## Calculated density and volume per atom for crystals of two elements

Calculations with r2SCAN in the unnamed code were carried out for 9 crystals of two elements, and the resulting density and volume per atom are collected in the table. The column with the mean atomic mass is derived from the formula, not from the calculated results.

| crystal | structure | mean atomic mass (u) | density (g/cm³) | volume per atom (Å³) |
|---|---|---|---|---|
| HfSi | P4/mmm | 103.29 | 10.0 | 17.1 |
| Al2Ru | I4/mmm | 51.68 | 6.3 | 13.7 |
| NbP2 | cubic Laves | 51.62 | 5.9 | 14.4 |
| InAs | P6_3/mmc | 94.87 | 5.7 | 27.6 |
| SiGe2 | fluorite | 57.78 | 5.0 | 19.3 |
| TiH2 | I4/mmm | 16.63 | 3.9 | 7.1 |
| CaSe | rock salt | 59.52 | 3.8 | 26.1 |
| CrF6 | R-3 | 23.71 | 3.0 | 13.1 |
| CaB6 | Pm-3m | 14.99 | 2.5 | 10.1 |

Volume per atom and mean atomic mass follow each other loosely: the crystals with a larger volume per atom are mostly those with a higher mean atomic mass. An exception is found for CaSe and HfSi: CaSe has the larger volume per atom of the two (26.1 Å³ against 17.1 Å³), yet its mean atomic mass is lower (59.52 u against 103.29 u).